Listed are 16 point defects in crystals that contain nickel together with their change in volume per atom and distance to the site's neighbours. The numbers come from calculations with PBE, run in VASP.

| crystal | crystal structure | defect | change in volume (%) | mean distance to neighbours (Å) |
|---|---|---|---|---|
| LaNiBN | P4/nmm | 12.5% F | 1.16 | 2.40 |
| LuNi2 | cubic Laves | 25% Sc | -1.78 | 2.94 |
| NiSi | P2_13 | 12.5% In | 5.12 | 2.61 |
| Co3NiSi8 | Pm-3m | Cu-doped, cell of 48 atoms | 0.48 | 2.40 |
| FeNi3 | I4/mmm | 20% Zn | 0.61 | 2.53 |
| Mn3Ni8Pt | P4/mmm | 6.25% Co | -0.05 | 2.53 |
| NiSi2 | fluorite | 25% Bi | 23.66 | 2.69 |
| Ni3PtSi4 | Pmc2_1 | 12.5% Sn | 4.68 | 2.68 |
| NiMoSi | half-Heusler | 25% Co | -0.73 | 2.41 |
| NiCO3 | R-3c | Li-doped, cell of 40 atoms | -0.33 | 2.16 |
| Ni7Pt | Fm-3m | 3.57% Au | 1.63 | 2.63 |
| CoNi4Si10 | I4/mmm | 5% As | 1.37 | 2.61 |
| NiPtSi2 | Pmn2_1 | 12.5% Fe | -1.77 | 2.51 |
| Ni5Cu3 | I4/mmm | 8.33% Mn | 0.32 | 2.52 |
| Zn2Ni3O8 | P6_3mc | P-doped, cell of 26 atoms | 9.81 | 1.64 |
| NiRuSi2 | Pmn2_1 | 12.5% Al | 1.02 | 2.53 |

In this table the distance to the site's neighbours and the change in volume per atom show no clear relation to each other. NiSi2 with 25% Bi and Ni3PtSi4 with 12.5% Sn have nearly the same distance to the site's neighbours (2.69 Å and 2.68 Å), but their changes in volume per atom differ clearly: 23.66 % against 4.68 %.